## Crystals of space group Imma: calculated band gaps

Calculated values of band gaps are reported here for 8 crystals of space group Imma. They were obtained with SIESTA at the PBE level. The structures employed here were taken from earlier relaxations performed with PBEsol. The mean atomic mass is fixed by the chemical formula and is therefore not a result of the calculations. As is usual for PBE, the calculated band gaps are expected to be smaller than those obtained from measurement.

```
crystal,mean atomic mass (u),band gap (eV)
MgGa2O4,33,2.655
ScAl2InN4,34,1.875
BaZrPb2O7,69,0.592
ZrHfC2,73,0.000
BaZrPb2S7,79,0.000
NbCoRu,84,0.000
SrAg2,101,0.000
BaZrPb2Se7,109,0.152
```

The band gap neither rises nor falls consistently on going down the group in the series BaZrPb2O7 0.592 eV, BaZrPb2S7 0.000 eV, BaZrPb2Se7 0.152 eV. The band gap and the mean atomic mass are inversely correlated in this set: a larger band gap is mostly accompanied by a lower mean atomic mass. BaZrPb2Se7 and ZrHfC2 provide a counterexample. The band gap of BaZrPb2Se7 is larger (0.152 eV against 0.000 eV), but the mean atomic mass of BaZrPb2Se7 is higher (109 u against 73 u). A mean band gap of 0.186 eV is found for the 4 crystals that contain zirconium, and a mean of 1.132 eV for all others.